Calculated Debye temperature, lattice parameter a and minimum direct gap of crystals with the half-Heusler structure

The table lists the Debye temperature, lattice parameter a and minimum direct gap of 6 crystals with the half-Heusler structure. All values were calculated with rSCAN in GPAW 26.7.0.

| crystal | elastic Debye temperature (K) | a (Å) | minimum direct gap (eV) |
|---|---|---|---|
| TiNiSn | 417.51 | 5.8968 | 1.369 |
| TiNiGe | 505.73 | 5.6117 | 1.628 |
| NaLiS | 362.44 | 6.1783 | 3.666 |
| LiZnAs | 399.69 | 5.9075 | 1.190 |
| TiPdGe | 357.34 | 5.9117 | 1.589 |
| LiZnP | 519.20 | 5.7038 | 2.148 |

- In most cases, where the lattice parameter a is larger, the Debye temperature is lower.
- Compare NaLiS and TiPdGe. NaLiS has the larger lattice parameter a, 6.1783 Å against 5.9117 Å. Its Debye temperature, 362.44 K, is still higher than the 357.34 K of TiPdGe.
- Top of the range in Debye temperature: LiZnP, 519.20 K. Bottom: TiPdGe, 357.34 K.